This table lists the Debye temperature, maximum zone-centre phonon frequency without LO shift and density of 14 crystals of space group Cmcm, calculated with PBEsol in the unnamed code.

| crystal | elastic Debye temperature (K) | max. phonon at Γ, no LO shift (cm⁻¹) | density (g/cm³) |
|---|---|---|---|
| Rh2W | 440 | 250 | 15.30 |
| ThAl | 227 | 350 | 8.32 |
| AgBF4 | 183 | 1049 | 3.99 |
| TiNb2N3 | 769 | 693 | 7.57 |
| NiMoO4 | 431 | 907 | 4.94 |
| Ba2SrO3 | 296 | 443 | 6.06 |
| CaSeO4 | 377 | 879 | 3.65 |
| MgVO3 | 478 | 980 | 2.95 |
| FeCo3Ge | 468 | 300 | 9.16 |
| ScZnAu | 262 | 227 | 9.69 |
| Ni2W | 404 | 277 | 13.91 |
| ZrPb2 | 202 | 159 | 11.36 |
| ScZnNi | 399 | 249 | 6.26 |
| BaInIO2 | 199 | 538 | 5.42 |

There is a general tendency here: the density is mostly lower where the maximum zone-centre phonon frequency without LO shift is higher. Not every pair fits. The maximum zone-centre phonon frequency without LO shift of FeCo3Ge is higher than that of ScZnNi (300 cm⁻¹ against 249 cm⁻¹), and still the density of FeCo3Ge is higher (9.16 g/cm³ against 6.26 g/cm³).

The same happens with Rh2W and ScZnAu: Rh2W has the higher maximum zone-centre phonon frequency without LO shift, 250 cm⁻¹ versus 227 cm⁻¹, while its density is higher, 15.30 g/cm³ versus 9.69 g/cm³. The 5 crystals that contain oxygen have a mean density of 4.60 g/cm³, the others one of 9.51 g/cm³. Although the maximum zone-centre phonon frequency without LO shift of Rh2W (250 cm⁻¹) is close to that of ScZnNi (249 cm⁻¹), the density is quite different: 15.30 g/cm³ for Rh2W and 6.26 g/cm³ for ScZnNi.